Worked example: formation energy and band gap of crystals of space group C2/m that contain oxygen

The formation energy and band gap of 12 crystals of space group C2/m that contain oxygen were calculated with PBE. The program was Quantum ESPRESSO. The results are in the table. The mean atomic mass is not a calculated result. It follows from the formula.

```
crystal	mean atomic mass (u)	formation energy (eV/atom)	band gap (eV)
Mn2Co4NiPdO8	40	-0.9239	0.0
Co4NiPdPt2O8	57	-0.8393	0.0
Al2FeRuO6	31	-1.0704	0.0
Mn3CrO8	29	-1.7396	0.0
NbV2FeO8	32	-2.1618	0.0
Li2NbMn3O8	29	-2.0216	0.0
FeRuSb2O6	50	-0.8368	0.0
WMoO6	47	-1.9769	0.3
LiTaO3	47	-2.6676	4.3
LuAlSi2O7	34	-3.0329	4.7
LuYSi2O7	39	-3.2385	4.9
CsLuS2O8	42	-2.1044	5.6
```

Crystals with a higher formation energy mostly have a smaller band gap. Compare WMoO6 and NbV2FeO8. The formation energy is higher for WMoO6, -1.9769 eV/atom against -2.1618 eV/atom. Still, the band gap of WMoO6 is larger, 0.3 eV against 0.0 eV. Compare CsLuS2O8 and LiTaO3 as well. The formation energy is -2.1044 eV/atom for CsLuS2O8 and -2.6676 eV/atom for LiTaO3. The higher formation energy thus belongs to CsLuS2O8. Even so, the band gap of CsLuS2O8 (5.6 eV) is larger than that of LiTaO3 (4.3 eV). Whether all of these crystals can be made is not shown by calculations of this kind. Some exist only on paper.